This table records the minimum optical phonon frequency and Debye temperature obtained for 8 crystals that contain yttrium. All values were calculated with SevenNet-l3i5 in SevenNet.

```
crystal	structure	min. optical phonon at Γ (cm⁻¹)	elastic Debye temperature (K)
LuYO3	P3m1	112.32	302.6
LaLu2YO6	Pm	72.17	316.9
Y2AlGaO6	P-6m2	104.57	547.2
YTaS4	C2/c	70.10	280.6
NaYZr2O6	Pmm2	29.63	254.5
LaYTa2O8	P2	94.97	391.2
YAlGa2O6	R3	152.18	530.7
YAlGa4N6	Cm	130.98	520.6
```

Of all entries, the minimum optical phonon frequency of YAlGa2O6 was highest (152.18 cm⁻¹), and that of NaYZr2O6 was lowest (29.63 cm⁻¹). Crystals with a higher Debye temperature mostly had a higher minimum optical phonon frequency as well. Against this tendency, the minimum optical phonon frequency of Y2AlGaO6 (104.57 cm⁻¹) was lower than that of YAlGa4N6 (130.98 cm⁻¹), even though its Debye temperature was higher (547.2 K against 520.6 K). LaYTa2O8 also departed from the tendency when compared with LuYO3. Its Debye temperature was higher (391.2 K against 302.6 K), but its minimum optical phonon frequency was lower (94.97 cm⁻¹ against 112.32 cm⁻¹).